# Table of work function and density of states near the Fermi level for films that contain aluminium

Below are the work function and density of states near the Fermi level of 7 films that contain aluminium. These were computed, not measured. We used AM05 as run in SIESTA. We did not relax the structures here. That had been done earlier with PBE.

| crystal | crystal structure | film | work function (eV) | DOS within 0.2 eV of the Fermi level (states/eV per atom) |
|---|---|---|---|---|
| Al4CoAg(11-20) | R-3m | 6.2 Å | 4.2 | 0.605 |
| Ti3Al10Ag2(100) | – | 11 Å, Ag at the surface | 4.1 | 0.591 |
| AlNiCu(010) | Cm | 6.8 Å | 4.1 | 0.687 |
| Ti3Al10Ru2(100) | – | 11 Å, Ru at the surface | 4.0 | 0.716 |
| Al2Pd(111) | antifluorite | 6.9 Å | 4.0 | 0.447 |
| Mn3Zn2Al(110) | P4/mmm | 5.8 Å | 3.9 | 0.777 |
| Y2AlGe2Sn(100) | C2/m | 10.4 Å | 2.6 | 0.471 |

The largest work function belonged to Al4CoAg(11-20). It came to 4.2 eV. The smallest belonged to Y2AlGe2Sn(100), at 2.6 eV. In these crystals, the density of states near the Fermi level did not follow the work function in any clear way.